For 16 crystals of space group P4/mmm that contain sulfur, the mean nearest-neighbour distance, formation energy and density are given in the following table. The values were obtained from calculations with PBE in VASP. The column of mean atomic mass was not produced by the calculations. It is simply worked out from the formula.

```
crystal     mean nearest-neighbour distance (Å)  formation energy (eV/atom)  mean atomic mass (u)  density (g/cm³)
CaTi2SnS6                                  2.56                      -1.003                    45             3.48
W2SO9                                      1.83                      -1.314                    45             5.76
CeTiSO2                                    2.23                      -2.446                    50             5.56
K4Cd2CS2                                   2.89                       0.003                    51             3.01
BaSrTi2S6                                  2.59                      -1.560                    51             3.83
Ti2SnPbS6                                  2.57                      -0.708                    61             4.73
GaInS2                                     2.74                      -0.374                    62             4.94
MgZn3Pb2S6                                 2.53                      -0.511                    69             5.26
Ge2TeS                                     2.88                      -0.040                    76             5.28
Sn6TeSe2S3                                 2.98                      -0.351                    91             5.52
CdHgS2                                     2.77                      -0.217                    94             7.36
Sn2TeS                                     3.08                      -0.257                    99             5.62
GePb3S4                                    2.85                      -0.414                   103             6.67
TlBiSeS                                    2.96                      -0.234                   131             7.90
CdPb3Te2S2                                 3.08                      -0.357                   132             7.29
Pb6TeSe2S3                                 3.03                      -0.508                   135             7.61
```

The lowest density in this set, 3.01 g/cm³, belongs to K4Cd2CS2, and the highest density, 7.90 g/cm³, belongs to TlBiSeS. In general, the mean atomic mass tends to be higher where the density is higher. This is a tendency, not a strict rule.

Not all crystals follow the trend, as W2SO9 and GaInS2 show. The density is higher for W2SO9 (5.76 g/cm³ versus 4.94 g/cm³), but the mean atomic mass of W2SO9, 45 u, is lower than that of GaInS2, 62 u. Why is GaInS2 less dense than W2SO9 when its atoms are heavier? The atoms of GaInS2 take up more room (20.876 Å³ compared with 13.066 Å³), and this outweighs the greater mass. Another exception is seen when CeTiSO2 is compared with Ti2SnPbS6. Although the density of CeTiSO2 is higher (5.56 g/cm³ versus 4.73 g/cm³), the mean atomic mass of CeTiSO2 is lower, with 50 u against 61 u. Heavier atoms are found in Ti2SnPbS6 than in CeTiSO2, and still Ti2SnPbS6 has the lower density. The larger volume per atom accounts for this: 21.561 Å³ in Ti2SnPbS6, against 15.064 Å³ in CeTiSO2. The density of CdHgS2 (7.36 g/cm³) is close to that of CdPb3Te2S2 (7.29 g/cm³). Their mean atomic mass, however, differs clearly, with 94 u for CdHgS2 against 132 u for CdPb3Te2S2.

Whether all of these crystals can be made is not shown by calculations of this kind, and some of them exist only on paper.